This file covers 13 point defects in crystals that contain silicon. Their distance to the site's neighbours and change in volume per atom are results of calculations with PBEsol in CP2K 2026.2, not measured values.

```
crystal     crystal structure                                           defect  mean distance to neighbours (Å)  change in volume (%)
SrSi2                I4_1/amd                       Ba-doped, cell of 30 atoms                            3.321                   1.2
Si2Sn                    F222  25% Bi, +1.6% biaxial strain in the (110) plane                            2.726                   1.2
HfPdSi                   Pnma                                         12.5% As                            2.686                   0.7
WSi2                   P6_222                                         16.7% As                            2.666                   3.6
ZrCuSiAs               P4/nmm                                         12.5% Ni                            2.661                  -0.8
Si3GeSn4                 Pmm2                                         16.7% As                            2.647                   1.7
NiPt3Si4                   Pm                                         12.5% As                            2.638                   2.1
CoSi                    P2_13                                           25% Al                            2.544                   2.5
SiGe6                      Cm                                         8.33% Ga                            2.438                   0.0
Si5Sn                    P3m1                                            5% Ga                            2.416                   0.2
ZrSiGeSnO8                 Pm                                          12.5% N                            2.017                   1.9
Si2GeN4                   R3m                        O-doped, cell of 28 atoms                            1.966                   1.6
Si3N4                  P6_3/m                                          12.5% O                            1.830                   2.8
```

In this table, the change in volume per atom and the distance to the site's neighbours show no clear relation. The distance to the site's neighbours ranges from 1.830 Å for Si3N4 with 12.5% O to 3.321 Å for Ba-doped SrSi2. For the 4 crystals that contain germanium, the distance to the site's neighbours averages 2.267 Å. The other crystals average 2.610 Å.